Listed here are 15 crystals of space group R3m that contain phosphorus together with their volume per atom, bulk modulus and elastic constant C33, which were computed with SevenNet-l3i5 using SevenNet.

| crystal | volume per atom (Å³) | bulk modulus (GPa) | C33 (GPa) |
|---|---|---|---|
| Ga2In2Sb3P | 30.5 | 36 | 72 |
| AlIn3Bi2P2 | 31.2 | 40 | 74 |
| In4SbAs2P | 30.6 | 44 | 81 |
| In5SbAs3P | 30.4 | 45 | 82 |
| CdGeAsP | 25.7 | 46 | 84 |
| GaIn4As4P | 27.8 | 51 | 93 |
| Ga2In3AsP4 | 24.8 | 60 | 116 |
| Ga5SbAs3P | 24.2 | 60 | 104 |
| Al5SbAs3P | 24.2 | 62 | 112 |
| Ga5As4P | 23.1 | 62 | 117 |
| Al3Ga2Sb2P3 | 24.1 | 63 | 114 |
| AlIn4P5 | 25.3 | 63 | 120 |
| Al5As3P2 | 22.3 | 75 | 134 |
| Al2Ga3AsP4 | 21.3 | 75 | 145 |
| Al5As2P3 | 21.8 | 79 | 142 |

There is a general tendency for the bulk modulus to be higher in crystals whose elastic constant C33 is higher. Ga2In3AsP4 and Al5SbAs3P go against this: Ga2In3AsP4 has the higher elastic constant C33 of the two (116 GPa against 112 GPa), yet its bulk modulus is lower (60 GPa against 62 GPa). A further exception concerns Ga5As4P and Al3Ga2Sb2P3: Ga5As4P has the higher elastic constant C33 of the two, 117 GPa against 114 GPa, yet its bulk modulus is lower than that of Al3Ga2Sb2P3, with 62 GPa compared with 63 GPa. In the series Al5SbAs3P 112 GPa, Ga5SbAs3P 104 GPa, In5SbAs3P 82 GPa, each step down the group brings a decrease in the elastic constant C33.